Mean nearest-neighbour distance and band gap of crystals of space group Cc

The table holds calculated mean nearest-neighbour distance and band gap. It covers 12 crystals of space group Cc. The calculations used PBE in GPAW. PBE usually gives band gaps below the measured ones.

\begin{tabular}{lrr}
\hline
crystal & mean nearest-neighbour distance (Å) & band gap (eV) \\
\hline
CO2 & 1.394 & 7.092 \\
SiO2 & 1.632 & 5.494 \\
SiGeCSO & 1.828 & 2.304 \\
Li2GeSe2S & 2.395 & 1.685 \\
NaHgAsS3 & 2.411 & 1.685 \\
Li2GeSe3 & 2.422 & 1.582 \\
SiC3 & 1.657 & 1.325 \\
SiGe & 2.407 & 0.564 \\
GaAgSeS & 2.420 & 0.510 \\
ReMoO5 & 1.887 & 0.000 \\
GaIn2As3 & 2.559 & 0.000 \\
Nb4AsP3 & 2.548 & 0.000 \\
\hline
\end{tabular}

- The band gap and the mean nearest-neighbour distance tend to move in opposite directions. A larger band gap usually comes with a smaller mean nearest-neighbour distance.
- An exception: Li2GeSe3 has a larger band gap than ReMoO5 (1.582 eV against 0.000 eV). Its mean nearest-neighbour distance is larger all the same (2.422 Å against 1.887 Å).
- The mean nearest-neighbour distance ranges from 1.394 Å for CO2 to 2.559 Å for GaIn2As3.